Below are minimum direct gaps of 11 crystals of space group Cm. None of the values is measured. They were computed in the unnamed code with HSE03. Before these calculations, each structure was relaxed with r2SCAN. Unlike the other columns, the mean atomic mass is taken from the formula.

| crystal | mean atomic mass (u) | minimum direct gap (eV) |
|---|---|---|
| Al2Cd3SnO8 | 45.56 | 2.3 |
| AlGa2In3N6 | 49.58 | 1.6 |
| Si7Ge4Sn | 50.49 | 0.4 |
| AlIn6As7 | 88.60 | 0.5 |
| AlGa2In3P6 | 58.06 | 1.8 |
| Al2Ga3InSb6 | 92.38 | 0.6 |
| Al2B3P2N3 | 19.04 | 2.2 |
| Y4AlGaN6 | 44.70 | 2.9 |
| AlGaSb4N6 | 55.65 | 1.8 |
| AlGa2In3Sb6 | 103.45 | 0.5 |
| K2Na2H4SeS3 | 25.28 | 3.7 |

The minimum direct gap and the mean atomic mass tend to move in opposite directions. Crystals with a larger minimum direct gap mostly have a lower mean atomic mass. Al2Ga3InSb6 goes against this trend. Its minimum direct gap is larger than that of Si7Ge4Sn, 0.6 eV against 0.4 eV. Yet its mean atomic mass is higher, 92.38 u against 50.49 u. No crystal here exceeds K2Na2H4SeS3 in minimum direct gap, at 3.7 eV. None falls below Si7Ge4Sn, at 0.4 eV. The 5 crystals that contain indium have a mean minimum direct gap of 1.0 eV. The others average 2.2 eV.